**Computed densities of crystals of two elements**

Calculations with rev-vdW-DF2 in VASP gave the densities for 10 crystals of two elements, which are tabulated below. Values of the mean atomic mass were taken from the formula of each crystal rather than from the calculations.

```
crystal  structure  mean atomic mass (u)  density (g/cm³)
Al2O3          R-3                 20.39             3.73
TiO2      I4_1/amd                 26.62             3.84
As2O3        Fd-3m                 39.57             4.06
TiO2      P4_2/mnm                 26.62             4.21
GaAs      wurtzite                 72.32             5.15
InSe           R3m                 96.90             5.38
GeSe           R3m                 75.80             5.43
BaO2        I4/mmm                 56.44             5.56
TaSe2    CdI2 type                112.96             8.61
PtTe2    CdI2 type                150.09             9.95
```

The calculations placed PtTe2 at the top of the range in density, with 9.95 g/cm³, and Al2O3 at the bottom, with 3.73 g/cm³. In general, a higher density went together with a higher mean atomic mass, although not in every case. Against this tendency, the density of BaO2 (5.56 g/cm³) exceeded that of InSe (5.38 g/cm³), while the mean atomic mass of BaO2, at 56.44 u, was lower than that of InSe, at 96.90 u. InSe had heavier atoms than BaO2 but was nevertheless less dense. The reason was the volume per atom, which was 29.89 Å³ for InSe and 16.85 Å³ for BaO2. Density being mean atomic mass over volume per atom, the larger volume outweighed the heavier atoms.